**Table of Debye temperature, mean nearest-neighbour distance and bulk modulus for crystals that contain arsenic**

We calculate the Debye temperature, mean nearest-neighbour distance and bulk modulus of 16 crystals that contain arsenic with PET-OMat-S in UPET 0.3.1, and the table below gives the results.

| crystal | elastic Debye temperature (K) | mean nearest-neighbour distance (Å) | bulk modulus (GPa) |
|---|---|---|---|
| Na4Zn3HgAs4 (I-42m) | 216.1 | 2.7703 | 36 |
| Ga3In2Sb4As (Cm) | 224.1 | 2.6534 | 43 |
| InAs (zinc blende) | 237.5 | 2.6814 | 49 |
| Al2InSb2As (I-4m2) | 255.4 | 2.6442 | 49 |
| ZrPd7As2 (I4/mmm) | 259.1 | 2.6176 | 138 |
| AlIn5As4P2 (Pmm2) | 269.3 | 2.5622 | 54 |
| Zn3Ga3Sb2AsS3 (Cm) | 295.1 | 2.4426 | 53 |
| Zn3Ga3SbAs2S3 (Cm) | 313.3 | 2.4215 | 57 |
| Al5GaSb3As2P (Pm) | 325.5 | 2.5254 | 57 |
| GaAlAs2 (R3m) | 348.1 | 2.4846 | 63 |
| Al4GaAs5 (Cm) | 368.3 | 2.4823 | 65 |
| TiAs (rock salt) | 375.5 | 2.5968 | 116 |
| Li4Mn4As3P (P4mm) | 376.8 | 2.4726 | 65 |
| MgVAsP (P-6m2) | 382.9 | 2.5189 | 88 |
| Zn2Ge2AsP3 (C2) | 388.4 | 2.3769 | 69 |
| B8BiSb3As4 (I-4m2) | 490.6 | 2.1668 | 105 |

Na4Zn3HgAs4 gives the lowest Debye temperature we find in this table, 216.1 K, while B8BiSb3As4 gives the highest Debye temperature, 490.6 K. Sorting the rows by mean nearest-neighbour distance shows that the Debye temperature mostly drops along the way, so a larger mean nearest-neighbour distance tends to mean a lower Debye temperature. TiAs and Zn3Ga3Sb2AsS3 go against this tendency. The mean nearest-neighbour distance of TiAs is larger (2.5968 Å against 2.4426 Å), yet its Debye temperature is higher (375.5 K against 295.1 K).